Calculated elastic constant C12, elastic constant C11 and volume per atom of crystals of space group R3m

The table below lists the elastic constant C12, elastic constant C11 and volume per atom of 10 crystals of space group R3m, all calculated with PET-OMat-S in UPET.

| crystal | C12 (GPa) | C11 (GPa) | volume per atom (Å³) |
|---|---|---|---|
| Hg5Te4Se | 21.55 | 55 | 35.75 |
| Zn5Cd2Te6S | 28.10 | 64 | 30.02 |
| SrPH | 26.19 | 64 | 21.04 |
| AlIn6As3P4 | 35.95 | 101 | 26.90 |
| Si9Ge2Sn3 | 35.61 | 103 | 23.71 |
| Ga8SbAs2P5 | 37.07 | 121 | 22.63 |
| Al2NiAg | 85.75 | 147 | 15.00 |
| Fe2CoPd | 132.81 | 222 | 12.66 |
| AlCu2Ir | 140.33 | 282 | 13.07 |
| CrMoCN | 263.43 | 383 | 9.60 |

- If you plot the elastic constant C11 against the volume per atom, most points follow a falling trend, so a larger volume per atom usually means a lower elastic constant C11.
- Contrary to this tendency, Si9Ge2Sn3 has a larger volume per atom than SrPH (23.71 Å³ against 21.04 Å³), while its elastic constant C11 is higher (103 GPa against 64 GPa).
- The volume per atom is largest for Hg5Te4Se, at 35.75 Å³, and smallest for CrMoCN, at 9.60 Å³.